Here we compare 12 crystals of space group R-3m that contain nitrogen in terms of their volume per atom and density. The values were computed with PET-MAD-S 1.6, using UPET 0.3.1. The mean atomic mass column needs no calculation, since it is fixed by the formula of each crystal.

| crystal | volume per atom (Å³) | density (g/cm³) | mean atomic mass (u) |
|---|---|---|---|
| Sc4Al3N7 | 9.968 | 4.27 | 25.63 |
| Ti2CN | 9.869 | 5.12 | 30.44 |
| MgZrN2 | 11.466 | 5.20 | 35.89 |
| YAlN2 | 11.381 | 5.25 | 35.98 |
| ZrTi3N4 | 10.180 | 5.93 | 36.36 |
| Sc4In3N7 | 11.811 | 6.25 | 44.45 |
| Nb3Ru2N5 | 10.241 | 8.93 | 55.09 |
| Hf2Ti3N5 | 10.416 | 9.10 | 57.06 |
| CaHfN2 | 12.895 | 7.94 | 61.65 |
| TaNb3N4 | 10.768 | 9.94 | 64.46 |
| SrHfN2 | 14.148 | 8.63 | 73.53 |
| Hf2CN | 12.092 | 13.15 | 95.75 |

The density is highest for Hf2CN (13.15 g/cm³) and lowest for Sc4Al3N7 (4.27 g/cm³). There is a general tendency for the density to be higher where the mean atomic mass is higher.

The tendency breaks down for CaHfN2 and Nb3Ru2N5: CaHfN2 has the higher mean atomic mass of the two (61.65 u against 55.09 u), yet its density (7.94 g/cm³) is lower than that of Nb3Ru2N5 (8.93 g/cm³). Density is the mean atomic mass divided by the volume per atom. For CaHfN2 the heavier atoms are outweighed by the larger volume, 12.895 Å³ compared with 10.241 Å³ for Nb3Ru2N5, and so CaHfN2 is less dense. For SrHfN2 and Hf2Ti3N5, the mean atomic mass values are 73.53 u and 57.06 u, respectively, so SrHfN2 has the higher mean atomic mass. Its density of 8.63 g/cm³ is nevertheless lower than the 9.10 g/cm³ of Hf2Ti3N5, which again goes against the tendency. Although the atoms of SrHfN2 are heavier, it is the less dense of the two. The reason is that they take up more room: 14.148 Å³ per atom, against 10.416 Å³ for Hf2Ti3N5.